Calculated minimum optical phonon frequency, mean nearest-neighbour distance and degree of spin polarisation near the Fermi level of crystals of space group R-3m

The table lists the minimum optical phonon frequency, mean nearest-neighbour distance and degree of spin polarisation near the Fermi level of 6 crystals of space group R-3m, calculated with r2SCAN in the unnamed plane-wave code.

```
crystal  min. optical phonon at Γ (cm⁻¹)  mean nearest-neighbour distance (Å)  degree of spin polarisation (%)
NiCuO2                            147.64                               1.8438                              100
NiAgO2                             93.87                               1.9824                              100
NiAuO2                            127.46                               1.9839                               77
MnPdO2                            134.73                               1.9944                               40
CoNiS2                            119.47                               2.1501                               64
CoNiSe2                            93.60                               2.2770                               65
```

Nearly equal mean nearest-neighbour distance does not mean nearly equal degree of spin polarisation near the Fermi level. For NiAgO2 and MnPdO2 the mean nearest-neighbour distance is 1.9824 Å and 1.9944 Å, the degree of spin polarisation near the Fermi level 100 % and 40 %. On the whole, as mean nearest-neighbour distance rises, degree of spin polarisation near the Fermi level falls, with some departures. CoNiSe2 goes against this: its mean nearest-neighbour distance is larger than that of MnPdO2 (2.2770 Å against 1.9944 Å), yet its degree of spin polarisation near the Fermi level is higher (65 % against 40 %).